# Computed band gaps of selected crystals that contain zinc

The table lists the band gaps of 9 crystals that contain zinc, calculated with PBE+D3(BJ) in GPAW 26.7.0. Geometries were taken from a preceding PBEsol relaxation. The mean atomic mass is not a calculated quantity. It follows directly from the chemical formula.

```
crystal          structure  band gap (eV)  mean atomic mass (u)
ZnHg2PbTe4            Amm2           0.00                   148
Zn2SiGeN4             P2_1           2.74                    36
ZnHg2PbTe4            Pmm2           0.18                   148
ZnCuO2                P3m1           0.00                    40
Zn4Si2GeSnO12           R3           2.71                    35
ZnSnO3              Pca2_1           0.75                    46
NaZnP               P6_3mc           0.70                    40
MgZnAl3GaO8            R3m           3.99                    26
ZnS            zinc blende           2.23                    49
```

Crystals with a larger band gap tend to have a lower mean atomic mass. ZnS deviates from this trend: its band gap (2.23 eV) exceeds that of ZnCuO2 (0.00 eV), yet its mean atomic mass (49 u) is higher than that of ZnCuO2 (40 u).